# The c-axis lattice thermal conductivity at 300 K, mean nearest-neighbour distance and formation energy of crystals that contain tin from calculation

I ran r2SCAN calculations in the unnamed code for 10 crystals that contain tin, and the table gives their c-axis lattice thermal conductivity at 300 K, mean nearest-neighbour distance and formation energy. The mean atomic mass in the table is not a result of the calculations. It follows from the formula of each crystal.

\begin{tabular}{lrrrr}
\hline
crystal & c-axis lattice thermal conductivity at 300 K (W/(m K)) & mean nearest-neighbour distance (Å) & formation energy (eV/atom) & mean atomic mass (u) \\
\hline
CdAg2SnSe4 (I-42m) & 0.6 & 2.598 & -0.4150 & 95.34 \\
MgAg2SnSe4 (I-42m) & 0.7 & 2.587 & -0.5800 & 84.33 \\
CdAg2SnTe4 (I-42m) & 1.5 & 2.792 & -0.2685 & 119.66 \\
HfSnS4 (I-4) & 1.7 & 2.399 & -0.9337 & 70.91 \\
Ba3TiSn2O9 (P-3m1) & 6.9 & 2.190 & -2.7815 & 56.08 \\
Cd2GeSnAs4 (I-4) & 7.3 & 2.521 & -0.1772 & 89.48 \\
Cu2ZnSnSe4 (I-4) & 7.4 & 2.440 & -0.4745 & 78.38 \\
Ba3HfSn2O9 (P-3m1) & 7.5 & 2.239 & -2.8752 & 64.79 \\
Zn2GeSnAs4 (I-4) & 16.2 & 2.472 & -0.2425 & 77.72 \\
Si5Sn (P3m1) & 28.3 & 2.388 & 0.1105 & 43.19 \\
\hline
\end{tabular}

At the top of the c-axis lattice thermal conductivity at 300 K range is Si5Sn with 28.3 W/(m K), and at the bottom is CdAg2SnSe4 with 0.6 W/(m K). Crystals with a higher c-axis lattice thermal conductivity at 300 K mostly have a lower mean atomic mass. Zn2GeSnAs4 does not follow this: its c-axis lattice thermal conductivity at 300 K is higher than that of Ba3TiSn2O9 (16.2 W/(m K) against 6.9 W/(m K)), yet its mean atomic mass is higher (77.72 u against 56.08 u). I found a further exception in Cd2GeSnAs4 and HfSnS4. The c-axis lattice thermal conductivity at 300 K of Cd2GeSnAs4 is higher (7.3 W/(m K) versus 1.7 W/(m K) for HfSnS4), but its mean atomic mass is higher than that of HfSnS4 (89.48 u versus 70.91 u).